A table of maximum gap near the Fermi level, distance to the site's neighbours and change in volume per atom for point defects in crystals that contain oxygen

The table lists the maximum gap near the Fermi level, distance to the site's neighbours and change in volume per atom of 11 point defects in crystals that contain oxygen, calculated with PBE in VASP 6.6.1.

| crystal | crystal structure | defect | max. gap near the Fermi level (eV) | mean distance to neighbours (Å) | change in volume (%) |
|---|---|---|---|---|---|
| SiGeO4 | P-42_1m | Sb-doped, cell of 24 atoms | 1.26 | 2.04 | 8.96 |
| Si3GeO8 | P2/m | 12.5% N | 1.89 | 1.83 | 1.73 |
| ZrO2 | C2/m | 8.33% Y | 4.00 | 2.26 | 1.56 |
| ZnBeO2 | Pmn2_1 | 25% Ga, −2% biaxial strain in the (001) plane | 1.91 | 1.95 | 1.42 |
| ZrHfO4 | P-4m2 | 12.5% Y | 4.26 | 2.24 | 0.96 |
| MgZnO2 | Cm | 8.33% N | 1.08 | 2.03 | 0.85 |
| SnSiO4 | Cmmm | 3.12% N, +3% biaxial strain in the (010) plane | 1.09 | 2.08 | 0.19 |
| Mg4ZnO5 | R-3m | Li-doped, cell of 40 atoms | 3.30 | 2.17 | -0.37 |
| SrTiO3 | Cm | 16.7% V, +0.75% biaxial strain in the (11-20) plane | 1.21 | 1.96 | -0.55 |
| CdCO3 | R-3c | 16.7% Ga | 2.49 | 2.09 | -1.84 |
| ScIn3O6 | R3 | Ga-doped, cell of 30 atoms | 2.06 | 2.08 | -2.23 |

No crystal in the table exceeds ZrHfO4 with 12.5% Y in maximum gap near the Fermi level, at 4.26 eV, and none falls below MgZnO2 with 8.33% N, at 1.08 eV. Ordered by distance to the site's neighbours, the crystals fall roughly into the same order of maximum gap near the Fermi level. The trend does not hold for SnSiO4 with 3.12% N relative to ZnBeO2 with 25% Ga. The distance to the site's neighbours is larger for SnSiO4 with 3.12% N (2.08 Å) than for ZnBeO2 with 25% Ga (1.95 Å), while the maximum gap near the Fermi level is smaller for SnSiO4 with 3.12% N (1.09 eV) than for ZnBeO2 with 25% Ga (1.91 eV). SnSiO4 with 3.12% N and CdCO3 with 16.7% Ga have nearly the same distance to the site's neighbours, 2.08 Å and 2.09 Å, but clearly different values of maximum gap near the Fermi level, 1.09 eV and 2.49 eV. Averaged over the 3 crystals that contain silicon, the maximum gap near the Fermi level is 1.41 eV, against 2.54 eV for the rest.